Crystals that contain germanium: calculated minimum direct gap and bulk modulus

For 12 crystals that contain germanium I computed the minimum direct gap and bulk modulus with PBEsol. The calculations were carried out in VASP 6.6.1, and the table summarizes the results.

| crystal | structure | minimum direct gap (eV) | bulk modulus (GPa) |
|---|---|---|---|
| GeCO4 | I-4 | 5.17 | 60.8 |
| Si2GeSnO8 | C2 | 3.38 | 13.7 |
| ScInSiGeO7 | P1 | 3.33 | 143.7 |
| Mg2TiGeO6 | R3 | 3.30 | 175.8 |
| ZrHfGe2O8 | P-4m2 | 3.24 | 184.0 |
| Hf2GeSnO8 | Immm | 1.98 | 215.0 |
| Ge2SnN4 | P2_1/m | 1.16 | 160.4 |
| Mg3Si2GeN6 | P31m | 0.92 | 151.6 |
| Ti2Pt2SiGe | P-4m2 | 0.90 | 174.2 |
| Zn2GeSnN4 | Pc | 0.78 | 160.7 |
| SiGe | I2_12_12_1 | 0.60 | 81.3 |
| SiGe2 | I4_1/amd | 0.46 | 77.0 |

The minimum direct gaps and bulk moduli in the table do not vary together in any evident manner. I find a clear difference in minimum direct gap between Mg2TiGeO6 and Ti2Pt2SiGe, 3.30 eV against 0.90 eV, even though their bulk moduli are close at 175.8 GPa and 174.2 GPa. In this set, the bulk modulus is highest for Hf2GeSnO8 and lowest for Si2GeSnO8, at 215.0 GPa and 13.7 GPa respectively. I find a mean bulk modulus of 106.9 GPa for the 6 crystals that contain silicon, and of 159.4 GPa for the rest.